Crystals that contain oxygen: mean nearest-neighbour distance, density and maximum atomic spin moment

Below are 11 crystals that contain oxygen with their mean nearest-neighbour distance, density and maximum atomic spin moment. All values come from PBE calculations run in GPAW.

```
crystal           structure  mean nearest-neighbour distance (Å)  density (g/cm³)  max. spin moment of an atom (μB)
Ba2CdOsO6             Fm-3m                                2.175              7.5                             1.251
AlFe2BiO6                R3                                1.991              6.5                             3.710
FeNiO3                  R32                                1.923              5.8                             2.068
CoNi2SO6                 R3                                1.816              5.2                             2.472
VO2                  P2_1/c                                1.943              4.9                             1.037
VCrO4               P-42_1m                                1.889              4.7                             2.319
VO2                P4_2/mnm                                1.931              4.6                             1.030
VAsO4                  Cmcm                                1.767              4.3                             1.782
CaVO3      cubic perovskite                                2.064              4.2                             0.303
HfTi2VO8                 Pm                                1.848              3.5                             0.892
KTiSeO                 Pmm2                                2.273              3.1                             0.722
```

The maximum atomic spin moment is largest for AlFe2BiO6 and smallest for CaVO3, with values of 3.710 μB and 0.303 μB. The density and the maximum atomic spin moment tend to rise together: where the density is higher, the maximum atomic spin moment is usually larger. Ba2CdOsO6 and CoNi2SO6 break the pattern. Ba2CdOsO6 has the higher density, 7.5 g/cm³ to 5.2 g/cm³, but its maximum atomic spin moment is smaller, 1.251 μB to 2.472 μB.